# Table of Fermi velocity, formation energy and mean nearest-neighbour distance for crystals of two elements

The following 7 crystals of two elements were calculated with r2SCAN in VASP 6.6.1, and the table gives their Fermi velocity, formation energy and mean nearest-neighbour distance.

| crystal | structure | mean Fermi velocity (×10⁵ m/s) | formation energy (eV/atom) | mean nearest-neighbour distance (Å) |
|---|---|---|---|---|
| TiIn | P4/mmm | 4.020 | -0.25 | 2.982 |
| GaAu3 | Cu3Au type | 9.957 | -0.02 | 2.896 |
| Li3Hg | Fm-3m | 8.285 | -0.30 | 2.798 |
| LaRu2 | P6/mmm | 3.489 | -0.03 | 2.704 |
| Ti2Cu | I4/mmm | 3.608 | -0.12 | 2.693 |
| VSi | rock salt | 3.967 | 0.02 | 2.436 |
| W2C | CdI2 type | 7.127 | 0.04 | 2.124 |

Crystals with a higher formation energy tend to have a smaller mean nearest-neighbour distance, though not in every case. The tendency does not hold for GaAu3 compared with Ti2Cu. With a higher formation energy (-0.02 eV/atom, against -0.12 eV/atom for Ti2Cu), GaAu3 has a larger mean nearest-neighbour distance, 2.896 Å against 2.693 Å. The mean nearest-neighbour distance ranges from 2.124 Å for W2C to 2.982 Å for TiIn.